Density, band gap and volume per atom, computed for crystals that contain rubidium

Below you'll find the density, band gap and volume per atom of 16 crystals that contain rubidium. Everything was calculated in VASP 6.6.1 at the r2SCAN level. Just to be clear, the mean atomic mass comes from the formula, not from the calculations.

| crystal | density (g/cm³) | band gap (eV) | mean atomic mass (u) | volume per atom (Å³) |
|---|---|---|---|---|
| RbScTa2O6 (I-42m) | 7.881 | 0.000 | 58.8 | 12.40 |
| RbAlF4 (P4/mmm) | 3.743 | 8.067 | 31.4 | 13.93 |
| RbAlO2 (Fd-3m) | 3.714 | 4.267 | 36.1 | 16.14 |
| RbNbO3 (P4mm) | 4.641 | 2.078 | 45.3 | 16.20 |
| Rb2SnF6 (Fm-3m) | 4.065 | 6.546 | 44.8 | 18.32 |
| RbGa6Au4 (P-6m2) | 9.986 | 0.000 | 117.4 | 19.53 |
| RbAsO2 (Pbcm) | 4.023 | 4.274 | 48.1 | 19.85 |
| Rb8SiGeO8 (P1) | 4.078 | 3.035 | 50.7 | 20.64 |
| Rb4Ni3Pd3S8 (C2) | 4.259 | 1.141 | 60.8 | 23.69 |
| RbKLiInCl6 (F-43m) | 2.951 | 3.624 | 45.9 | 25.83 |
| CsRbPdBrCl5 (Imm2) | 3.625 | 1.217 | 64.7 | 29.62 |
| Rb2S3 (Cmc2_1) | 2.893 | 1.657 | 53.4 | 30.67 |
| RbLaS2 (R-3m) | 3.883 | 2.999 | 72.1 | 30.84 |
| Rb5Cd2As3 (I4/mmm) | 4.395 | 0.000 | 87.7 | 33.13 |
| Rb3AuO (Pm-3m) | 4.644 | 0.290 | 93.9 | 33.56 |
| Rb2Pb3Bi (R-3m) | 7.479 | 0.000 | 166.9 | 37.06 |

Rb2Pb3Bi has the largest volume per atom here, 37.06 Å³. At the other end is RbScTa2O6, with 12.40 Å³. There's a general trend here: the higher the mean atomic mass, the larger the volume per atom, more or less. One exception is RbGa6Au4 against Rb2S3: RbGa6Au4 has the higher mean atomic mass (117.4 u versus 53.4 u), but its volume per atom is smaller, 19.53 Å³ versus 30.67 Å³. Likewise, for RbScTa2O6 and Rb2SnF6 the mean atomic mass is higher for RbScTa2O6 (58.8 u vs. 44.8 u), while the volume per atom of RbScTa2O6 is smaller, 12.40 Å³ against 18.32 Å³.